Data on crystals of two elements: Fermi velocity and density of states near the Fermi level

Calculations with revTPSS in VASP provided the Fermi velocity and density of states near the Fermi level for the 11 crystals of two elements in the following table. Structural relaxation preceded the calculations and was done with PBEsol. The column of mean atomic mass derives from the chemical formula rather than from the calculations.

| crystal | mean Fermi velocity (×10⁵ m/s) | mean atomic mass (u) | DOS within 0.2 eV of the Fermi level (states/eV per atom) |
|---|---|---|---|
| TaW3 (Cmmm) | 7.485 | 183.12 | 0.4 |
| Hf3Zn (Pmm2) | 2.181 | 150.21 | 0.9 |
| TiW3 (Cmmm) | 4.790 | 149.85 | 0.8 |
| ZnAu (CsCl type) | 14.842 | 131.18 | 0.2 |
| WMo3 (P4/mmm) | 5.026 | 117.92 | 0.5 |
| TaSi (I-4m2) | 6.387 | 104.52 | 0.5 |
| Ni3Au (Pmmm) | 2.339 | 93.26 | 1.3 |
| Co3Ir (P-6m2) | 2.894 | 92.25 | 1.1 |
| Nb3Zn (Pmm2) | 3.060 | 86.02 | 1.0 |
| TiNi (CsCl type) | 3.509 | 53.28 | 1.3 |
| Al3Co (Imm2) | 4.548 | 34.97 | 0.3 |

For Fermi velocity, the extremes are ZnAu with 14.842 ×10⁵ m/s and Hf3Zn with 2.181 ×10⁵ m/s. On the whole, the Fermi velocity runs against the density of states near the Fermi level, with a higher density of states near the Fermi level usually accompanied by a lower Fermi velocity. One case against the tendency: TiNi, with a higher density of states near the Fermi level than Hf3Zn (1.3 states/eV per atom against 0.9 states/eV per atom), has a Fermi velocity of 3.509 ×10⁵ m/s, which is higher than the 2.181 ×10⁵ m/s of Hf3Zn.